Calculated values (PBE, GPAW 26.7.0) of the densities of states near the Fermi level are listed for 11 crystals that contain carbon. Before these calculations, the structures had been relaxed with PBEsol. No calculation is needed for the mean atomic mass, which follows from the formula.

\begin{tabular}{lrrr}
\hline
crystal & structure & DOS within 0.2 eV of the Fermi level (states/eV per atom) & mean atomic mass (u) \\
\hline
TiTaC & P3m1 & 1.0 & 80.3 \\
Cr4AlGeC2 & P-6m2 & 0.9 & 41.5 \\
WSiC2 & I-42d & 0.6 & 59.0 \\
Nb2CN & P4/mmm & 0.4 & 53.0 \\
TiMoSiC & P6\_3mc & 0.4 & 46.0 \\
Hf2TiCN2 & P-3m1 & 0.3 & 74.1 \\
NbW2CN2 & Cm & 0.3 & 83.4 \\
Zr2HfCN2 & I4mm & 0.2 & 66.8 \\
SiSn2C3 & Cm & 0.2 & 50.3 \\
ZrHf2C2N & P-3m1 & 0.2 & 81.0 \\
Ge5C3 & Pm & 0.1 & 49.9 \\
\hline
\end{tabular}

Sorting by mean atomic mass gives no clear order in the density of states near the Fermi level. TiTaC and ZrHf2C2N: mean atomic mass 80.3 u and 81.0 u, density of states near the Fermi level 1.0 states/eV per atom and 0.2 states/eV per atom. Almost equal in the one, clearly apart in the other.